### Calculated maximum atomic spin moment, density of states near the Fermi level and degree of spin polarisation near the Fermi level across crystals of two elements

The table lists the maximum atomic spin moment, density of states near the Fermi level and degree of spin polarisation near the Fermi level of 14 crystals of two elements, which we calculate with PBEsol in VASP. We take the crystal structures as relaxed with PBE and do not relax them again. The column for mean atomic mass follows directly from each formula and involves no calculation of the crystal.

| crystal | mean atomic mass (u) | max. spin moment of an atom (μB) | DOS within 0.2 eV of the Fermi level (states/eV per atom) | degree of spin polarisation (%) |
|---|---|---|---|---|
| Co3Cu (C2/m) | 60.1 | 1.7 | 1.05 | 69.2 |
| Ni2Au (C2/m) | 104.8 | 0.7 | 1.56 | 74.4 |
| Fe3Ge (P6_3/mmc) | 60.0 | 2.2 | 0.68 | 30.8 |
| CoAg (R-3m) | 83.4 | 1.8 | 1.12 | 74.3 |
| VPt3 (Cu3Au type) | 159.0 | 1.4 | 1.13 | 75.1 |
| FeRu (R-3m) | 78.5 | 2.1 | 1.23 | 1.1 |
| Ni3Pt2 (I4/mmm) | 113.2 | 0.7 | 1.66 | 61.0 |
| Ni3Pd (P6_3/mmc) | 70.6 | 0.7 | 2.06 | 83.0 |
| FeSb2 (Pnnm) | 99.8 | 1.1 | 0.87 | 66.0 |
| Fe3Ge (Cu3Au type) | 60.0 | 2.2 | 0.77 | 58.8 |
| Co3Cu5 (P-6m2) | 61.8 | 1.7 | 1.24 | 74.8 |
| FeGe (P2_13) | 64.2 | 1.2 | 0.88 | 72.9 |
| Ni3Ru (R-3m) | 69.3 | 0.5 | 1.73 | 34.2 |
| Co2Ru3 (P-3m1) | 84.2 | 0.9 | 1.47 | 29.6 |

The 4 crystals that contain nickel have a mean maximum atomic spin moment of 0.6 μB, the others one of 1.6 μB. A higher density of states near the Fermi level tends to go with a smaller maximum atomic spin moment in this set. FeRu and FeSb2 run against this tendency: FeRu has the higher density of states near the Fermi level of the two (1.23 states/eV per atom against 0.87 states/eV per atom), yet its maximum atomic spin moment, 2.1 μB, is larger than that of FeSb2, 1.1 μB. Another exception involves Co3Cu5 and FeGe. Although the density of states near the Fermi level of Co3Cu5 is higher (1.24 states/eV per atom against 0.88 states/eV per atom), the maximum atomic spin moment of Co3Cu5 is larger than that of FeGe (1.7 μB against 1.2 μB).